Calculated maximum zone-centre phonon frequency without LO shift, formation energy and mean nearest-neighbour distance for crystals that contain manganese

The maximum zone-centre phonon frequency without LO shift, formation energy and mean nearest-neighbour distance of 6 crystals that contain manganese were computed at the SevenNet-l3i5 level with SevenNet. The table below collects the results.

| crystal | max. phonon at Γ, no LO shift (cm⁻¹) | formation energy (eV/atom) | mean nearest-neighbour distance (Å) |
|---|---|---|---|
| KMnI3 (P6_3/mmc) | 166 | -0.9557 | 3.13 |
| Na4MnTe2Cl2 (I4/mmm) | 256 | -1.0531 | 2.77 |
| NbMnTlCo (F-43m) | 188 | 0.2486 | 2.70 |
| MnRuGe (P6_3/mmc) | 279 | -0.1770 | 2.51 |
| Mn2Ni4HgGe (R-3m) | 242 | -0.0911 | 2.48 |
| MnCu3N (P4/mmm) | 726 | 0.0521 | 2.07 |

The calculated maximum zone-centre phonon frequency without LO shift was highest for MnCu3N (726 cm⁻¹) and lowest for KMnI3 (166 cm⁻¹). A higher maximum zone-centre phonon frequency without LO shift generally went together with a smaller mean nearest-neighbour distance. Na4MnTe2Cl2 was an exception when compared with NbMnTlCo. Its maximum zone-centre phonon frequency without LO shift was higher, 256 cm⁻¹ against 188 cm⁻¹, and yet its mean nearest-neighbour distance was larger, 2.77 Å against 2.70 Å.